# Calculated formation energy and minimum optical phonon frequency for crystals that contain potassium

This memo covers 10 crystals that contain potassium. For each one the table gives formation energy and minimum optical phonon frequency, as calculated with PBE in VASP.

```
crystal        structure  formation energy (eV/atom)  min. optical phonon at Γ (cm⁻¹)
KIn2SbC             P4mm                       0.502                               53
KCuO        half-Heusler                      -0.146                             -108
Cs3KAg2Sb2            Pm                      -0.396                               34
K3Mo2Cl9        P6_3/mmc                      -1.401                              -42
KLi7O4             P-43m                      -1.545                             -134
K5Br4Cl           I4/mmm                      -1.858                               25
K2TaBiO6           Fm-3m                      -1.871                               69
K3NaCr2O8          P-3m1                      -2.033                               29
K2ZrMoO6          P4/mmm                      -2.364                             -340
KLaTi2O6            Pmm2                      -3.070                               71
```

The highest formation energy in the table belongs to KIn2SbC, at 0.502 eV/atom, and the lowest to KLaTi2O6, at -3.070 eV/atom. Knowing the minimum optical phonon frequency of a crystal here tells you little about its formation energy. Averaged over the 6 crystals that contain oxygen, the formation energy is -1.838 eV/atom. The others average -0.788 eV/atom.

The phonon table follows the usual convention of writing imaginary frequencies as negative numbers. Any such entry means this form of the structure is not stable.